I calculated the refractive index at 193 nm, refractive index at 589 nm and extinction coefficient at 193 nm of 12 crystals that contain oxygen with r2SCAN, using VASP, and the values are collected below. I list the mean atomic mass for reference. It comes from the formula, not from the calculations.

```json
[
  {"crystal": "Nb2MoO8 (Cmm2)", "mean atomic mass (u)": 37.3, "refractive index at 193 nm": 1.343, "refractive index at 589 nm": 2.65, "extinction coefficient at 193 nm": 1.19},
  {"crystal": "Zn4SiGeO8 (I-4)", "mean atomic mass (u)": 35.0, "refractive index at 193 nm": 1.925, "refractive index at 589 nm": 1.86, "extinction coefficient at 193 nm": 0.32},
  {"crystal": "VCuO3 (R-3)", "mean atomic mass (u)": 32.5, "refractive index at 193 nm": 2.069, "refractive index at 589 nm": 2.37, "extinction coefficient at 193 nm": 0.59},
  {"crystal": "BaW2O6 (P-31m)", "mean atomic mass (u)": 66.8, "refractive index at 193 nm": 1.687, "refractive index at 589 nm": 1.59, "extinction coefficient at 193 nm": 0.93},
  {"crystal": "Ca2GeO4 (I4/mmm)", "mean atomic mass (u)": 31.0, "refractive index at 193 nm": 2.506, "refractive index at 589 nm": 1.94, "extinction coefficient at 193 nm": 0.40},
  {"crystal": "Cu2PdPtO4 (P2/m)", "mean atomic mass (u)": 61.6, "refractive index at 193 nm": 1.052, "refractive index at 589 nm": 1.19, "extinction coefficient at 193 nm": 1.18},
  {"crystal": "Ta2PdO6 (P-42_1m)", "mean atomic mass (u)": 62.7, "refractive index at 193 nm": 1.651, "refractive index at 589 nm": 2.90, "extinction coefficient at 193 nm": 1.20},
  {"crystal": "LaTaSn2O6 (Fm-3m)", "mean atomic mass (u)": 65.3, "refractive index at 193 nm": 1.450, "refractive index at 589 nm": 2.99, "extinction coefficient at 193 nm": 1.66},
  {"crystal": "Ba3PdO4 (I4/mmm)", "mean atomic mass (u)": 72.8, "refractive index at 193 nm": 1.983, "refractive index at 589 nm": 2.44, "extinction coefficient at 193 nm": 0.82},
  {"crystal": "ZrGeO3 (cubic perovskite)", "mean atomic mass (u)": 42.4, "refractive index at 193 nm": 1.405, "refractive index at 589 nm": 3.27, "extinction coefficient at 193 nm": 1.56},
  {"crystal": "SrSiO3 (cubic perovskite)", "mean atomic mass (u)": 32.7, "refractive index at 193 nm": 2.151, "refractive index at 589 nm": 1.92, "extinction coefficient at 193 nm": 0.10},
  {"crystal": "La2ScAlO6 (R-3)", "mean atomic mass (u)": 44.6, "refractive index at 193 nm": 2.467, "refractive index at 589 nm": 2.18, "extinction coefficient at 193 nm": 0.97}
]
```

LaTaSn2O6 has the highest extinction coefficient at 193 nm in the table (1.66), and SrSiO3 has the lowest extinction coefficient at 193 nm (0.10). Broadly, the refractive index at 193 nm falls as the extinction coefficient at 193 nm rises across the table, though not in every case. An exception to this tendency: La2ScAlO6 has an extinction coefficient at 193 nm of 0.97, above the 0.32 of Zn4SiGeO8, but its refractive index at 193 nm (2.467) is higher than that of Zn4SiGeO8 (1.925).